## Calculated Young's modulus, minimum direct gap and mean nearest-neighbour distance of crystals of three elements

The following table gathers calculated Young's modulus, minimum direct gap and mean nearest-neighbour distance for 7 crystals of three elements. The calculations were performed in the unnamed code at the r2SCAN+SOC level.

```
crystal           Young's modulus (GPa)  minimum direct gap (eV)  mean nearest-neighbour distance (Å)
Cs2SnCl6 (Fm-3m)                   16.4                      3.2                                2.734
Cs2SnBr6 (Fm-3m)                   16.0                      1.7                                2.910
ZnHg2Te3 (C2)                      32.6                      1.2                                2.680
AlIn3N4 (Pm)                      179.4                      0.7                                2.021
Ga3In2As5 (C2)                     97.1                      0.4                                2.493
Sr3BiN (Pm-3m)                     93.1                      0.4                                2.827
GaIn3N4 (Pm)                      172.0                      0.3                                2.052
```

- In most cases, the crystal with the larger mean nearest-neighbour distance of a given pair is the one with the lower Young's modulus.
- Compare Sr3BiN with Cs2SnCl6: the mean nearest-neighbour distance is larger for Sr3BiN (2.827 Å, against 2.734 Å), whereas the Young's modulus is higher (93.1 GPa, against 16.4 GPa).
- The extremes of Young's modulus are found in AlIn3N4 (179.4 GPa) and Cs2SnBr6 (16.0 GPa).